### Calculated mean nearest-neighbour distance, density and band gap of crystals that contain caesium

The table below lists the mean nearest-neighbour distance, density and band gap of 9 crystals that contain caesium, all calculated with r2SCAN in VASP 6.6.1.

```
crystal,structure,mean nearest-neighbour distance (Å),density (g/cm³),band gap (eV)
CsHgSe,Cmcm,3.13,5.98,0.0
Cs3RbAu7Sn2,R3m,2.97,8.55,0.0
CsO2,I4/mmm,1.88,3.96,0.0
Cs2SnI6,Fm-3m,3.17,4.58,0.5
CsKInAgBr6,F-43m,2.94,4.36,0.7
Cs3BiBr6,Fm-3m,3.21,3.76,3.9
Cs2CdSe2O6,R-3m,2.04,5.07,4.3
Cs3LaBr6,Fm-3m,3.28,3.36,4.7
Cs2ClF,P4/mmm,3.32,3.63,5.3
```

Crystals with a larger band gap tend to have a lower density, though not in every case. Not every crystal fits. Cs2CdSe2O6 has a band gap of 4.3 eV and CsO2 one of 0.0 eV, so the band gap of Cs2CdSe2O6 is larger. Yet the density of Cs2CdSe2O6 is higher: 5.07 g/cm³ against 3.96 g/cm³.